Computed change in volume per atom and distance to the site's neighbours of selected indium-doped crystals

The 14 indium-doped crystals in the following table were each treated with PBEsol in Quantum ESPRESSO 7.5, and the table shows the calculated change in volume per atom and distance to the site's neighbours.

```
crystal	crystal structure	defect	change in volume (%)	mean distance to neighbours (Å)
SiC	zinc blende	In-doped, cell of 54 atoms	1.78	2.117
WSi2	Immm	In-doped, −0.5% biaxial strain in the (100) plane, cell of 27 atoms	1.27	2.672
CaAl2	cubic Laves	In-doped, cell of 24 atoms	1.43	2.886
NbCrMo2N4	P-6m2	In-doped, cell of 32 atoms	3.34	2.218
SiGeO4	I4_1md	In-doped, cell of 36 atoms	3.39	2.044
Ti2AlN	P6_3/mmc	In-doped, cell of 32 atoms	1.09	2.917
Cd2HgSeS2	P3m1	In-doped, cell of 24 atoms	1.34	2.586
ZnHgSe2	R3m	In-doped, −1% biaxial strain in the (0001) plane, cell of 28 atoms	0.71	2.602
PtS	P4_2/mmc	In-doped, cell of 32 atoms	1.80	2.562
Zn2GeSnO6	R3	In-doped, cell of 40 atoms	2.81	2.075
Ga3AlN4	Pm	In-doped, cell of 32 atoms	1.97	2.109
MgZn2O3	P3m1	In-doped, cell of 36 atoms	2.37	2.099
TiSnS4	I-4	In-doped, cell of 30 atoms	-0.51	2.464
Nb6SnPb	Pm-3	In-doped, cell of 32 atoms	0.02	2.950
```

As the distance to the site's neighbours becomes larger, the change in volume per atom mostly becomes smaller, with some exceptions. The trend does not hold everywhere. Compare In-doped CaAl2 and In-doped TiSnS4, with a distance to the site's neighbours of 2.886 Å and 2.464 Å respectively. Although In-doped CaAl2 has the larger distance to the site's neighbours, its change in volume per atom of 1.43 % is larger than the −0.51 % found for In-doped TiSnS4.